**Effective electron mass, effective hole mass and minimum direct gap in a set of crystals of two elements**

The following table gives the effective electron mass, effective hole mass and minimum direct gap for 8 crystals of two elements. The values are results of rSCAN calculations run in VASP. The underlying structures are those obtained from an earlier relaxation with PBE+D3(BJ). Mean atomic masses are also listed. They follow from the formula of each crystal rather than from the calculations.

| crystal | structure | electron mass (mₑ) | mean atomic mass (u) | hole mass (mₑ) | minimum direct gap (eV) |
|---|---|---|---|---|---|
| BiBr3 | P-31m | 0.518 | 112 | 1.2 | 2.920 |
| SnO | Pmn2_1 | 0.319 | 67 | 0.9 | 2.188 |
| WSe2 | P6_3/mmc | 0.450 | 114 | 0.8 | 1.667 |
| MoS2 | R3m | 0.608 | 53 | 0.7 | 1.871 |
| InS | C2/m | 0.272 | 73 | 0.3 | 1.803 |
| InSe | C2/m | 0.213 | 97 | 0.3 | 1.373 |
| InTe | C2/m | 0.095 | 121 | 0.2 | 0.451 |
| InSe | P-6m2 | 0.101 | 97 | 0.2 | 0.697 |

The 4 crystals that contain indium have a mean effective hole mass of 0.2 mₑ, compared with 0.9 mₑ for the remaining ones. The data suggest that minimum direct gap and effective hole mass are linked, in the sense that a larger effective hole mass is mostly found together with a larger minimum direct gap. Against this tendency, MoS2 has a larger minimum direct gap than WSe2 (1.871 eV and 1.667 eV) but a smaller effective hole mass (0.7 mₑ and 0.8 mₑ).